### Crystals that contain gallium and their calculated mean nearest-neighbour distance and density

We calculated the mean nearest-neighbour distance and density of 18 crystals that contain gallium using PBEsol as implemented in VASP, and the results are collected in the following table. The mean atomic mass given in the table follows from the composition alone and does not depend on the calculations. Some of these crystals exist only on paper, and calculations of this kind cannot show whether all of them can be made.

| crystal | mean nearest-neighbour distance (Å) | mean atomic mass (u) | density (g/cm³) |
|---|---|---|---|
| Al2GaInSe2S4 (Pm) | 2.33 | 52.47 | 3.646 |
| LiGa2CuS4 (I-4) | 2.29 | 42.27 | 3.723 |
| AlGa3AsP3 (P3m1) | 2.37 | 50.50 | 4.029 |
| GaBSbP3 (P3m1) | 2.20 | 49.20 | 4.250 |
| Cs4VGaAs4 (I222) | 2.82 | 95.20 | 4.548 |
| MgGa2SiO6 (P-6m2) | 1.82 | 28.78 | 4.762 |
| Ga2PN (Cm) | 2.06 | 46.11 | 5.002 |
| Al3Ga2In5Sb6As4 (Pm) | 2.61 | 91.24 | 5.188 |
| AlGa5BiAs5 (P3m1) | 2.48 | 79.93 | 5.503 |
| Y2Ga3Sb5 (Imm2) | 2.71 | 99.58 | 5.607 |
| GaSb2N3 (P3m1) | 2.06 | 59.21 | 5.868 |
| GaBiSO6 (P312) | 1.79 | 45.20 | 6.656 |
| GaIn2Bi3 (Imm2) | 2.80 | 154.38 | 7.175 |
| BaGa3Pt (I4mm) | 2.70 | 108.32 | 8.457 |
| Ga3Ni5 (Cmmm) | 2.44 | 62.83 | 9.129 |
| AlGa3Au2 (Pn-3m) | 2.62 | 105.02 | 9.477 |
| ZnGaAu (half-Heusler) | 2.61 | 110.69 | 10.106 |
| AlGaIr2 (P4/mmm) | 2.60 | 120.29 | 14.699 |

In general, a higher mean atomic mass goes along with a higher density in this set. For Cs4VGaAs4 and GaBiSO6 the tendency does not hold. With 95.20 u, the mean atomic mass of Cs4VGaAs4 is higher than the 45.20 u of GaBiSO6, yet its density, 4.548 g/cm³, is lower than 6.656 g/cm³.

Although its atoms are heavier, Cs4VGaAs4 is the less dense of the two because they take up more room, with a volume per atom of 34.758 Å³ against 11.275 Å³ for GaBiSO6. An additional exception appears for Al2GaInSe2S4 and MgGa2SiO6, where the higher mean atomic mass belongs to Al2GaInSe2S4 (52.47 u, as opposed to 28.78 u) even though the density of Al2GaInSe2S4 is lower (3.646 g/cm³ compared with 4.762 g/cm³). The atoms of Al2GaInSe2S4 take up more room than those of MgGa2SiO6 (23.900 Å³ against 10.037 Å³ per atom), and this outweighs their greater mass, so that Al2GaInSe2S4 is the less dense of the two. Averaged over the 3 crystals that contain phosphorus, the density is 4.427 g/cm³, compared with 6.970 g/cm³ for the others.